### Band gap and electron affinity of films that contain gallium

All values in the table are calculated. They cover the band gap and electron affinity of 10 films that contain gallium and come from revPBE runs in GPAW. The crystal structures had been relaxed beforehand with PBEsol.

```
crystal           crystal structure    film  band gap (eV)  electron affinity (eV)
Ga2O3(0001)                    R-3c   9.0 Å          3.018                    3.79
Al2GaP3(11-20)                 P3m1   9.7 Å          1.015                    4.42
GaP(110)                zinc blende   3.8 Å          1.950                    3.47
GaCuSO(11-20)                  P3m1   3.5 Å          1.605                    3.72
AlGa3As2P2(010)                  Cm   5.9 Å          0.346                    4.85
Ga2SbAs(11-20)                  R3m  10.4 Å          0.579                    3.88
Li3Al2GaO6(100)                C2/m   4.3 Å          2.341                    2.04
AlGaSbP(11-20)                  R3m   4.1 Å          1.706                    3.61
AlGaS3(100)                    C2/m   7.6 Å          0.926                    5.22
Ga2InSbP2(11-20)               P3m1   8.1 Å          0.915                    3.73
```

The electron affinity generally runs against the band gap: where one is larger, the other is usually smaller. One exception is Ga2O3(0001), whose band gap of 3.018 eV is larger than the 1.706 eV of AlGaSbP(11-20), whilst its electron affinity, 3.79 eV, is larger than 3.61 eV.

The band gap hardly separates AlGaS3(100) (0.926 eV) from Ga2InSbP2(11-20) (0.915 eV), yet their electron affinities are 5.22 eV and 3.73 eV. Of these crystals, Ga2O3(0001) has the largest band gap, at 3.018 eV, whilst AlGa3As2P2(010) has the smallest band gap, at 0.346 eV. Averaged over the 3 crystals that contain oxygen, the band gap is 2.321 eV. For the others it is 1.062 eV.